### Overview of change in volume per atom and maximum atomic spin moment in point defects in crystals that contain titanium

Values of change in volume per atom and maximum atomic spin moment were calculated for 9 point defects in crystals that contain titanium using rev-vdW-DF2 in VASP and are tabulated here.

| crystal | crystal structure | defect | change in volume (%) | max. spin moment of an atom (μB) |
|---|---|---|---|---|
| TiCl3 | R-3 | 12.5% Sn | 5.40 | 0.8 |
| Ti2TaMoSe8 | Pmm2 | Mn-doped, cell of 24 atoms | -1.38 | 2.6 |
| TiMoS4 | P-6m2 | V-doped, cell of 24 atoms | -1.39 | 0.7 |
| TiPtS4 | P-3m1 | Fe-doped, cell of 24 atoms | -2.66 | 1.4 |
| HfTiS4 | P3m1 | V-doped, cell of 24 atoms | -0.94 | 0.9 |
| Zr2TiVS8 | P-3m1 | Se-doped, cell of 36 atoms | 0.68 | 1.1 |
| TiMoTe2S2 | P-6m2 | In-doped, cell of 24 atoms | 4.13 | 0.2 |
| TiPtTe2Se2 | P-3m1 | 25% Br | -0.65 | 0.0 |
| TiBr3 | R-3 | 12.5% Mn | 0.99 | 4.3 |

The data give no clear connection between change in volume per atom and maximum atomic spin moment. Despite a similar change in volume per atom of -1.38 % for Mn-doped Ti2TaMoSe8 and -1.39 % for V-doped TiMoS4, the two differ in maximum atomic spin moment: 2.6 μB against 0.7 μB.